The table lists the band gap, mean nearest-neighbour distance and electron affinity of 18 films with (11-20) faces. I calculated all values with LDA in VASP.

| crystal | crystal structure | film | band gap (eV) | mean nearest-neighbour distance (Å) | electron affinity (eV) |
|---|---|---|---|---|---|
| InCuO2(11-20) | P6_3/mmc | 8.2 Å | 0.33 | 1.874 | 4.54 |
| MgGaInO4(11-20) | R3m | 8.3 Å | 1.86 | 1.939 | 4.43 |
| LuScO3(11-20) | P3m1 | 3.4 Å | 2.96 | 1.980 | 2.33 |
| MgZnO2(11-20) | R-3m | 7.4 Å | 0.97 | 2.017 | 3.97 |
| LiBSe2(11-20) | P3m1 | 8.8 Å | 1.23 | 2.085 | 3.40 |
| BaSrCuBrO2(11-20) | R3m | 8.2 Å | 1.55 | 2.175 | 1.78 |
| BeSnAs2(11-20) | R3m | 3.9 Å | 0.70 | 2.278 | 4.65 |
| Al2AsP(11-20) | P3m1 | 5.9 Å | 1.04 | 2.349 | 4.71 |
| AlGa4As3P2(11-20) | R3m | 7.8 Å | 0.94 | 2.365 | 4.40 |
| Ga3SbP2(11-20) | P3m1 | 7.9 Å | 0.76 | 2.367 | 4.35 |
| Zn5TeSe4(11-20) | R3m | 8.0 Å | 1.76 | 2.392 | 3.91 |
| MgHgS2(11-20) | R3m | 6.1 Å | 1.75 | 2.398 | 4.29 |
| Li5Br2Cl3(11-20) | R-3m | 5.4 Å | 4.12 | 2.456 | 2.13 |
| GaInBiAs(11-20) | P3m1 | 4.3 Å | 1.32 | 2.502 | 3.81 |
| ZnTe(11-20) | wurtzite | 6.4 Å | 1.82 | 2.553 | 3.80 |
| CdHgAsI(11-20) | R3m | 6.7 Å | 1.47 | 2.602 | 4.00 |
| GaInTe2(11-20) | R-3m | 4.2 Å | 0.38 | 2.764 | 4.98 |
| K2BrCl(11-20) | R-3m | 4.4 Å | 4.28 | 2.945 | 1.77 |

The largest band gap in the table belongs to K2BrCl(11-20) (4.28 eV), the smallest to InCuO2(11-20) (0.33 eV). The band gap and the electron affinity tend to move in opposite directions in this set. The tendency does not hold for MgGaInO4(11-20) and LiBSe2(11-20). With 1.86 eV against 1.23 eV, MgGaInO4(11-20) has the larger band gap, but its electron affinity, 4.43 eV, is larger than that of LiBSe2(11-20), 3.40 eV. I split the table into the 3 crystals that contain bromine and the others. The mean band gap is 3.32 eV in the first group and 1.29 eV in the second.